Comparing formation energy, minimum optical phonon frequency and minimum direct gap among crystals of space group R3m

For 13 crystals of space group R3m, the formation energy, minimum optical phonon frequency and minimum direct gap were computed with r2SCAN. The program used was the unnamed code. The table summarises the results.

```
crystal	formation energy (eV/atom)	min. optical phonon at Γ (cm⁻¹)	minimum direct gap (eV)
Cd3Hg2Se2S3	-0.570	16	0.198
Cd5Te2SeS2	-0.667	21	0.449
Mg2Zn5Te6S	-0.712	21	1.178
Cd5Se4S	-0.770	24	1.053
Ga4In3As7	-0.396	30	0.179
VGa3O7	-2.199	37	3.740
Ga7As6P	-0.463	37	1.090
Zn3CdSe2S2	-0.868	38	1.792
K4CdAsP	-0.513	44	1.151
Be4CdSe2S3	-0.966	46	2.579
Al3GaInP5	-0.606	54	1.745
AlGa3As2P2	-0.528	58	1.583
KNbO3	-2.778	186	3.674
```

The table suggests an inverse connection between minimum direct gap and formation energy. Crystals with a larger minimum direct gap usually show a lower formation energy. Not every crystal fits this picture. For AlGa3As2P2 the minimum direct gap is 1.583 eV, which is larger than the 1.053 eV of Cd5Se4S, but for Cd5Se4S the formation energy is −0.770 eV/atom, and that of AlGa3As2P2, −0.528 eV/atom, is higher. Another exception is found when Ga7As6P is compared with Cd3Hg2Se2S3. The minimum direct gap of Ga7As6P is larger, at 1.090 eV compared with 0.198 eV for Cd3Hg2Se2S3, but its formation energy of −0.463 eV/atom is higher than the value of −0.570 eV/atom for Cd3Hg2Se2S3. Of the crystals in the table, Ga4In3As7 has the highest formation energy, −0.396 eV/atom, and KNbO3 has the lowest, −2.778 eV/atom. Averaged over the 4 crystals that contain arsenic, the formation energy comes to −0.475 eV/atom, compared with −1.126 eV/atom for the others.